The table lists the formation energy, lattice parameter c, volume per atom and band gap of 12 crystals of space group P2_1/m that contain nitrogen, calculated with PBEsol in the unnamed code.

<table>
<tr><th>crystal</th><th>formation energy (eV/atom)</th><th>c (Å)</th><th>volume per atom (Å³)</th><th>band gap (eV)</th></tr>
<tr><td>Sc2InN3</td><td>-1.2880</td><td>7.8457</td><td>11.61</td><td>1.20</td></tr>
<tr><td>Sc2AlN3</td><td>-1.7507</td><td>7.5182</td><td>10.24</td><td>0.34</td></tr>
<tr><td>Th2BrN2Cl</td><td>-2.1531</td><td>8.1194</td><td>19.64</td><td>2.31</td></tr>
<tr><td>GeSn2N4</td><td>0.1334</td><td>8.6092</td><td>15.16</td><td>0.53</td></tr>
<tr><td>ZrSi2N4</td><td>-1.1930</td><td>7.9256</td><td>12.36</td><td>1.89</td></tr>
<tr><td>Ta4CN</td><td>-0.8127</td><td>10.7063</td><td>13.41</td><td>0.00</td></tr>
<tr><td>HfSi2N4</td><td>-1.2233</td><td>7.9056</td><td>12.24</td><td>2.23</td></tr>
<tr><td>YAl2N3</td><td>-1.3152</td><td>7.4997</td><td>10.61</td><td>1.43</td></tr>
<tr><td>Ti3P2N2</td><td>-1.0208</td><td>7.3217</td><td>14.90</td><td>0.00</td></tr>
<tr><td>Nb2Cr2CN</td><td>-0.6414</td><td>7.2195</td><td>11.11</td><td>0.00</td></tr>
<tr><td>Ba2ZnAsN</td><td>-0.7990</td><td>9.0390</td><td>25.21</td><td>0.59</td></tr>
<tr><td>Si2GeN4</td><td>-0.8579</td><td>7.7736</td><td>11.08</td><td>3.62</td></tr>
</table>

On the whole, the lattice parameter c rises with the volume per atom, though not in every case. An exception is Ti3P2N2: its volume per atom is larger than that of Sc2InN3 (14.90 Å³ against 11.61 Å³), yet its lattice parameter c is smaller (7.3217 Å against 7.8457 Å). The volume per atom ranges from 10.24 Å³ for Sc2AlN3 to 25.21 Å³ for Ba2ZnAsN.

As is usual for PBEsol, the calculated band gaps tend to be smaller than measured ones.